## Computed minimum optical phonon frequency, Young's modulus and maximum zone-centre phonon frequency without LO shift for crystals of space group Imm2 that contain bismuth

The table lists the minimum optical phonon frequency, Young's modulus and maximum zone-centre phonon frequency without LO shift of 7 crystals of space group Imm2 that contain bismuth, calculated with PET-OMat-S in UPET.

```
crystal      min. optical phonon at Γ (cm⁻¹)  Young's modulus (GPa)  max. phonon at Γ, no LO shift (cm⁻¹)
Eu2MnCrBi4                             40.83                   55.3                                 163.4
Lu3PdPt2Bi3                            65.31                  107.7                                 141.8
Lu3CoPt2Bi3                            70.15                  123.0                                 167.2
TaNbBi2                                73.91                   99.0                                 198.2
Bi3N5                                  66.57                   74.7                                 557.4
GaIn4Bi2P3                             11.71                   48.4                                 286.6
Ga3BiSbP                               42.27                   70.3                                 289.8
```

As a tendency, crystals with a higher minimum optical phonon frequency also showed a higher Young's modulus. One exception was TaNbBi2: its minimum optical phonon frequency was higher than that of Lu3PdPt2Bi3 (73.91 cm⁻¹ against 65.31 cm⁻¹), yet its Young's modulus was lower (99.0 GPa against 107.7 GPa).

Lu3PdPt2Bi3 (65.31 cm⁻¹) and Bi3N5 (66.57 cm⁻¹) were close in minimum optical phonon frequency but far apart in Young's modulus, at 107.7 GPa and 74.7 GPa. Of all entries, the minimum optical phonon frequency was highest for TaNbBi2 (73.91 cm⁻¹) and lowest for GaIn4Bi2P3 (11.71 cm⁻¹).